Log entry: change in volume per atom and distance to the site's neighbours of point defects in crystals that contain mercury

The numbers in this table are calculated, not measured: change in volume per atom and distance to the site's neighbours for 9 point defects in crystals that contain mercury, from PET-OMAD-S+D3(BJ) runs in UPET.

\begin{tabular}{lrrrr}
\hline
crystal & crystal structure & defect & change in volume (\%) & mean distance to neighbours (Å) \\
\hline
Zn3Hg2S5 & R3m & N-doped, cell of 30 atoms & -3.53 & 1.94 \\
Hg2TeSe & R3m & Cu-doped, cell of 28 atoms & -3.19 & 2.42 \\
Cd2Hg4Te3S3 & P3m1 & 25\% Ga & -1.47 & 2.48 \\
CdHgS2 & Pna2\_1 & Au-doped, cell of 32 atoms & -1.01 & 2.42 \\
Hg4Te3S & P-43m & Cl-doped, cell of 32 atoms & -0.67 & 2.88 \\
Hg3Bi2S2Cl8 & C2/m & 25\% Pb & 0.11 & 2.88 \\
ZnCd2HgSe3S & Pm & Sb-doped, cell of 32 atoms & 0.91 & 2.65 \\
Cd4Hg2SeS5 & Cm & Cl-doped, cell of 36 atoms & 1.06 & 2.75 \\
MgCdHg2Se4 & Pmm2 & Bi-doped, cell of 32 atoms & 1.28 & 2.76 \\
\hline
\end{tabular}

In most cases the crystal with the larger distance to the site's neighbours also has the larger change in volume per atom. Compare Cl-doped Hg4Te3S with Cl-doped Cd4Hg2SeS5: distance to the site's neighbours is 2.88 Å and 2.75 Å, change in volume per atom is -0.67 % and 1.06 %. So Cl-doped Hg4Te3S has the larger distance to the site's neighbours but the smaller change in volume per atom.